# Results for tellurium-doped crystals that contain selenium: gap between filled and empty levels and distance to the site's neighbours

Scope: 12 tellurium-doped crystals that contain selenium. Quantities: gap between filled and empty levels and distance to the site's neighbours. Method: PBEsol, run in VASP.

```
crystal     crystal structure                             defect  gap between filled and empty levels (eV)  mean distance to neighbours (Å)
B6SeC3S2                    –  Te-doped, sheet, cell of 36 atoms                                     0.723                            2.250
PdSeS                  Pca2_1         Te-doped, cell of 24 atoms                                     0.000                            2.521
Al2Se3                     Cc         Te-doped, cell of 30 atoms                                     1.437                            2.526
AlCuSe2                 I-42d         Te-doped, cell of 32 atoms                                     0.924                            2.553
InCuSe2                 I-42d         Te-doped, cell of 32 atoms                                     0.000                            2.651
MgSe                 wurtzite         Te-doped, cell of 36 atoms                                     2.422                            2.743
MgHgSe2                   R3m         Te-doped, cell of 28 atoms                                     0.195                            2.769
CdSe              zinc blende         Te-doped, cell of 32 atoms                                     0.457                            2.779
Cu2ZnSnSe4              I-42m         Te-doped, cell of 32 atoms                                     0.000                            2.859
Ta2Se8I                  I422         Te-doped, cell of 44 atoms                                     0.000                            2.993
CaSe                rock salt         Te-doped, cell of 32 atoms                                     1.817                            3.037
Pb2SeS                   R-3m         Te-doped, cell of 28 atoms                                     0.193                            3.151
```

The distance to the site's neighbours does not follow the gap between filled and empty levels in any clear way here.